# Calculated minimum direct gaps, crystals that contain sodium

This table holds minimum direct gaps of 7 crystals that contain sodium. None of it is measured. I calculated everything with HSEsol in VASP. All structures had been relaxed with PBE first. The mean atomic mass column comes straight from the formula.

| crystal | structure | mean atomic mass (u) | minimum direct gap (eV) |
|---|---|---|---|
| Na2SnPbI6 | P4/m | 113.33 | 1.6 |
| Na4PbTeC | R3m | 62.68 | 1.7 |
| Na4TaSbAs4 | I222 | 69.44 | 1.7 |
| NaBiO2 | P6_3/mmc | 65.99 | 2.7 |
| NaYbSe2 | R-3m | 88.50 | 3.9 |
| NaLaHf2O6 | Cmmm | 61.49 | 4.7 |
| NaH6SeO6F | R3 | 14.87 | 5.3 |

Of all entries, NaH6SeO6F has the largest minimum direct gap (5.3 eV) and Na2SnPbI6 the smallest (1.6 eV). Crystals with a larger minimum direct gap mostly have a lower mean atomic mass. One exception: NaYbSe2 has a larger minimum direct gap than Na4PbTeC, 3.9 eV against 1.7 eV, but its mean atomic mass is higher, 88.50 u against 62.68 u.